Calculated distance to the site's neighbours, maximum atomic spin moment and change in volume per atom for point defects in crystals that contain gold

So what we're looking at is distance to the site's neighbours, maximum atomic spin moment and change in volume per atom for 6 point defects in crystals that contain gold, all calculated with PBEsol in VASP.

| crystal | crystal structure | defect | mean distance to neighbours (Å) | max. spin moment of an atom (μB) | change in volume (%) |
|---|---|---|---|---|---|
| Au | fcc | 6.25% Co | 2.826 | 1.8 | -1.92 |
| MnAuSb | half-Heusler | Ti-doped, cell of 24 atoms | 2.756 | 4.1 | 0.08 |
| AuSn | NiAs type | 6.25% Ti | 2.751 | 0.7 | -1.09 |
| AuPt3 | Cu3Au type | Co-doped, cell of 32 atoms | 2.732 | 2.1 | -1.07 |
| Co2AuSn | P-6m2 | 25% Pd | 2.558 | 1.2 | -1.01 |
| Na3AuS2 | R-3c | 12.5% As | 2.365 | 0.3 | 1.90 |

There's a tendency here in the other direction. Where the change in volume per atom is larger, the distance to the site's neighbours is usually smaller. Against the trend, Ti-doped MnAuSb has a larger change in volume per atom than Co-doped AuPt3, 0.08 % against -1.07 %, and a distance to the site's neighbours that is larger, 2.756 Å against 2.732 Å.